Let me start with what is in the table: 16 films with (11-20) faces and their mean nearest-neighbour distance and surface energy, each value from a UPET 0.3.1 calculation with PET-OMat-S.

| crystal | crystal structure | film | mean nearest-neighbour distance (Å) | surface energy (J/m²) |
|---|---|---|---|---|
| CrCuAsBr(11-20) | R3m | 7.4 Å | 2.41 | 0.1 |
| MgCd2Te2Se(11-20) | P3m1 | 9.1 Å | 2.69 | 0.2 |
| ZnBeS2(11-20) | R3m | 3.6 Å | 2.08 | 0.3 |
| Cd5Se2S3(11-20) | R3m | 6.4 Å | 2.55 | 0.3 |
| GaInAs2(11-20) | P3m1 | 8.3 Å | 2.52 | 0.4 |
| Ga3Sb2P(11-20) | P3m1 | 8.3 Å | 2.52 | 0.4 |
| MnCoPb(11-20) | P6_3/mmc | 4.5 Å | 2.55 | 0.5 |
| GaAlAs2(11-20) | R3m | 16.0 Å | 2.47 | 0.6 |
| LuSi2(11-20) | P6/mmm | 10.2 Å | 2.54 | 0.7 |
| TiCrSb2(11-20) | P-3m1 | 4.0 Å | 2.70 | 0.8 |
| Si2Ge3C3(11-20) | P3m1 | 4.9 Å | 1.91 | 1.0 |
| Sc4GaPt3(11-20) | R-3m | 11.6 Å | 2.76 | 1.1 |
| WN(11-20) | WC type | 9.9 Å | 2.16 | 1.8 |
| Sc3AlN4(11-20) | R-3m | 6.3 Å | 2.00 | 2.3 |
| FeNi(11-20) | WC type | 8.8 Å | 2.44 | 2.3 |
| NiPtRu2(11-20) | P3m1 | 4.0 Å | 2.47 | 2.5 |

Here the surface energy doesn't say much about the mean nearest-neighbour distance, and the two don't line up in any clear way. Of all the crystals here, NiPtRu2(11-20) gives the highest surface energy, 2.5 J/m², and CrCuAsBr(11-20) the lowest surface energy, 0.1 J/m².